The table lists the shear modulus and minimum optical phonon frequency of 8 crystals of space group Cm, calculated at the PET-OMat-S+D3(BJ) level with UPET. Values of the mean atomic mass follow from the formula of each crystal and are not calculation results.

| crystal | shear modulus (GPa) | min. optical phonon at Γ (cm⁻¹) | mean atomic mass (u) |
|---|---|---|---|
| Mo4TeSe7 | 33 | 25 | 89 |
| GeSnBi4Te8 | 17 | 25 | 146 |
| NbBr2Cl2 | 8 | 39 | 65 |
| MnCdS2 | 14 | 43 | 58 |
| TiSn3SeS7 | 22 | 59 | 59 |
| SiGe5P6 | 37 | 75 | 48 |
| AlGa2AsP2 | 46 | 84 | 51 |
| Al2Ga3InN6 | 99 | 103 | 38 |

Of all entries, Al2Ga3InN6 shows the highest shear modulus, 99 GPa, whereas the shear modulus of NbBr2Cl2, 8 GPa, is the lowest. In general, the minimum optical phonon frequency is higher where the shear modulus is higher, although the relation is not strict. A counterexample is given by Mo4TeSe7 and MnCdS2. With a shear modulus of 33 GPa, Mo4TeSe7 exceeds MnCdS2 (14 GPa) in this respect, but its minimum optical phonon frequency, 25 cm⁻¹, is lower than the 43 cm⁻¹ found for MnCdS2.